Sheets that contain sulfur: calculated electron affinity and ionisation energy

The table below lists the electron affinity and ionisation energy of 6 sheets that contain sulfur, all calculated with revPBE in GPAW 26.7.0. All structures were relaxed with PBE+D3(BJ) before these calculations.

| crystal | form | electron affinity (eV) | ionisation energy (eV) |
|---|---|---|---|
| MoS2 | 3 layers | 4.2 | 5.24 |
| ZrSnS4 | 3 layers | 6.4 | 6.47 |
| PtSeS | 4 layers | 4.4 | 4.39 |
| ZrHf3S8 | 2 layers | 5.2 | 6.28 |
| Hf2TiSnS8 | 2 layers | 5.8 | 6.25 |
| ZrSeS | 4 layers | 5.7 | 5.86 |

On the whole, crystals with a larger electron affinity also tend to have a higher ionisation energy, although the trend is not without exceptions. PtSeS and MoS2 go against this tendency: with an electron affinity of 4.4 eV, PtSeS exceeds MoS2 (4.2 eV) in this respect, yet its ionisation energy, 4.39 eV, is lower than that of MoS2, 5.24 eV. The 3 crystals that contain zirconium have a mean electron affinity of 5.8 eV, compared with 4.8 eV for the others. Of all the crystals listed, ZrSnS4 has the largest electron affinity (6.4 eV) and MoS2 the smallest (4.2 eV).